Calculated values only: degree of spin polarisation near the Fermi level and maximum atomic spin moment of 10 crystals that contain nickel, obtained with FLEUR at the LDA level. All calculations start from structures relaxed with PBE.

| crystal | degree of spin polarisation (%) | max. spin moment of an atom (μB) |
|---|---|---|
| Ti4CoNiCu2 (P4mm) | 15 | 0.602 |
| Fe3Ni3Pt2 (P-4m2) | 53 | 2.777 |
| Ni2PdPt (Pmmm) | 54 | 0.692 |
| Fe2Co3Ni3 (Pmmm) | 54 | 2.614 |
| MnCoNi6 (P4/mmm) | 57 | 3.120 |
| Ni3Au (Fm-3m) | 58 | 0.514 |
| Fe2CoNi (Cmcm) | 65 | 2.626 |
| Co2NiAg (P4mm) | 66 | 1.656 |
| FeNiP (P-62m) | 66 | 1.282 |
| NiPd (WC type) | 81 | 0.821 |

At 3.120 μB, the maximum atomic spin moment of MnCoNi6 is the largest in the set, while Ni3Au sits at the bottom with 0.514 μB. For these entries, degree of spin polarisation near the Fermi level and maximum atomic spin moment appear unrelated. Similar degree of spin polarisation near the Fermi level, different maximum atomic spin moment: MnCoNi6 has 57 % and 3.120 μB, Ni3Au has 58 % and 0.514 μB.